Listed here are 12 crystals of space group Pmmm together with their electron–phonon coupling constant and volume per atom, as calculated in the unnamed plane-wave code at the PBEsol level.

```
crystal,electron–phonon coupling λ,volume per atom (Å³)
TiCu2Mo,0.8,13.40
Cu3Pt,0.1,12.36
TiTaAl2,0.5,16.03
HfTi3N4,0.7,9.90
Al5Cu,0.5,15.20
AlCu3,0.2,12.05
IrRuWMo,0.6,14.53
TiAl3,0.3,15.95
HfTa3C4,0.7,11.21
NiCu3,0.1,11.02
ZrHf3N4,0.7,11.50
CoNiMo2,0.3,12.60
```

In terms of volume per atom, TiTaAl2 comes top with 16.03 Å³ and HfTi3N4 bottom with 9.90 Å³. The volume per atom shows no obvious dependence on the electron–phonon coupling constant across the table.